Elastic constant C44, lattice parameter c, mean nearest-neighbour distance and formation energy of crystals of space group I4mm that contain tin

For this part of the report we calculated the elastic constant C44, lattice parameter c, mean nearest-neighbour distance and formation energy of 12 crystals of space group I4mm that contain tin using PET-OMat-S in UPET, and the results are collected in the table.

| crystal | C44 (GPa) | c (Å) | mean nearest-neighbour distance (Å) | formation energy (eV/atom) |
|---|---|---|---|---|
| HfTiSnN3 | 67 | 14.3744 | 2.220 | -0.8321 |
| LuCo2GeSn | 54 | 10.8075 | 2.496 | -0.3738 |
| DyCo2GeSn | 61 | 10.7824 | 2.517 | -0.4225 |
| CeCo2GeSn | 54 | 10.6190 | 2.529 | -0.4115 |
| GdCo2GeSn | 60 | 10.8038 | 2.529 | -0.4268 |
| Cu2AuPdSn2 | 24 | 13.3501 | 2.694 | -0.1829 |
| Cu2Au2SnSb | 28 | 12.8857 | 2.720 | -0.0722 |
| Cu2AgAuSn2 | 31 | 12.9281 | 2.724 | -0.0385 |
| LaRhSn3 | 12 | 11.0156 | 2.764 | -0.6560 |
| SrPtSn3 | 14 | 11.1708 | 2.846 | -0.6161 |
| BaCuSn3 | 21 | 11.1645 | 2.874 | -0.3953 |
| InSnBi | 13 | 13.3085 | 3.348 | 0.0442 |

Most of the time, the crystals whose mean nearest-neighbour distance is larger are the ones whose elastic constant C44 is lower. Cu2AgAuSn2 and Cu2AuPdSn2 depart from this pattern. The mean nearest-neighbour distance is larger for Cu2AgAuSn2 (2.724 Å) than for Cu2AuPdSn2 (2.694 Å), yet the elastic constant C44 of Cu2AgAuSn2, at 31 GPa, is higher than the 24 GPa found for Cu2AuPdSn2. For the 4 crystals in the table that contain germanium, the mean elastic constant C44 comes to 57 GPa. For all the others it is 26 GPa. HfTiSnN3 comes out with the highest elastic constant C44 in the table, 67 GPa, while LaRhSn3 has the lowest, 12 GPa.